**Calculated electronic permittivity, maximum zone-centre phonon frequency without LO shift and minimum direct gap of crystals of space group C2/m that contain oxygen**

The table below lists 8 crystals of space group C2/m that contain oxygen with their electronic permittivity, maximum zone-centre phonon frequency without LO shift and minimum direct gap, all calculated with PBE in VASP 6.6.1.

```
crystal   electronic relative permittivity  max. phonon at Γ, no LO shift (cm⁻¹)  minimum direct gap (eV)
LiPbIO                                 4.6                                568.72                      2.5
CaV2O6                                 3.8                                982.49                      2.8
Si3SnO8                                3.8                                847.03                      3.1
Si3CO8                                 4.3                                985.94                      3.2
Ta2O5                                  3.7                                967.16                      3.3
HfSi3O8                                4.0                                860.24                      3.4
BaSnP2O8                               2.9                               1128.73                      3.8
MgHfO3                                 3.6                                763.92                      3.9
```

The extremes of the minimum direct gap are MgHfO3 at 3.9 eV and LiPbIO at 2.5 eV. The electronic permittivity and the minimum direct gap tend to move in opposite directions in this table. An exception to this is Si3CO8 compared with CaV2O6. Its electronic permittivity is higher (4.3 against 3.8), and still its minimum direct gap (3.2 eV) is larger than that of CaV2O6 (2.8 eV).